Calculated mean nearest-neighbour distance, layer spacing, density of states near the Fermi level and energy above the bulk of sheets that contain selenium

The values in the table were not taken from experiment but calculated with PBE+D3(BJ) in VASP: they gave the mean nearest-neighbour distance, layer spacing, density of states near the Fermi level and energy above the bulk of 9 sheets that contain selenium.

| crystal | form | mean nearest-neighbour distance (Å) | layer spacing (Å) | DOS within 0.2 eV of the Fermi level (states/eV per atom) | energy above the bulk (J/m²) |
|---|---|---|---|---|---|
| VInSe4 | 2 layers | 2.51 | 5.75 | 0.5 | 0.58 |
| Zn2Sn2Te3Se3 | 2 layers | 2.60 | 7.15 | 0.3 | 0.36 |
| VSbSe4 | 2 layers | 2.52 | 5.69 | 0.5 | 0.50 |
| NbW3Se3S5 | 2 layers | 2.45 | 6.10 | 0.4 | 0.63 |
| TiSe2 | 4 layers | 2.54 | 5.91 | 0.3 | 0.61 |
| ZrSnSe4 | 2 layers | 2.69 | 6.10 | 0.2 | 0.41 |
| MnFeTeSe | 3 layers | 2.43 | 6.02 | 0.5 | 0.64 |
| ReSeS | 5 layers | 2.44 | 6.36 | 0.7 | 0.67 |
| HgSnSe3 | 2 layers | 2.72 | 9.30 | 0.4 | 0.41 |

On the whole, the mean nearest-neighbour distance was smaller where the energy above the bulk was higher. Comparing HgSnSe3 with Zn2Sn2Te3Se3 gave a counterexample. The energy above the bulk of HgSnSe3, 0.41 J/m², was higher than that of Zn2Sn2Te3Se3, 0.36 J/m², whereas its mean nearest-neighbour distance, 2.72 Å, was larger than the 2.60 Å found for Zn2Sn2Te3Se3. The largest mean nearest-neighbour distance in the table belonged to HgSnSe3, at 2.72 Å, while MnFeTeSe had the smallest mean nearest-neighbour distance, at 2.43 Å.